## Results for crystals that contain molybdenum, mean nearest-neighbour distance and minimum direct gap

Calculated mean nearest-neighbour distance and minimum direct gap are given for 6 crystals that contain molybdenum. The calculations were done with r2SCAN in VASP 6.6.1. The mean atomic mass was not calculated here. It is given by the chemical formula alone.

| crystal | structure | mean nearest-neighbour distance (Å) | mean atomic mass (u) | minimum direct gap (eV) |
|---|---|---|---|---|
| SrMoS4 | I4_1/a | 2.342 | 52.0 | 1.1 |
| Ba2ZnMoO6 | Fm-3m | 2.137 | 53.2 | 2.7 |
| Sr2ZnMoO6 | I4/m | 2.068 | 43.3 | 2.8 |
| Li2MoGeO6 | R-3 | 1.904 | 27.8 | 2.9 |
| WMoO6 | P4/mmm | 1.899 | 47.0 | 0.6 |
| MoN2 | P-6m2 | 1.626 | 41.3 | 1.3 |

A tendency is seen between mean atomic mass and mean nearest-neighbour distance. Where the mean atomic mass is higher, the mean nearest-neighbour distance is mostly larger too. One exception is Ba2ZnMoO6 compared with SrMoS4: Ba2ZnMoO6 has the higher mean atomic mass of the two (53.2 u against 52.0 u), yet its mean nearest-neighbour distance is smaller (2.137 Å against 2.342 Å). Of all entries, the mean nearest-neighbour distance of SrMoS4 is largest (2.342 Å). That of MoN2 is smallest (1.626 Å). Whether each of these crystals can actually be made is not shown by such calculations. Some are known only on paper.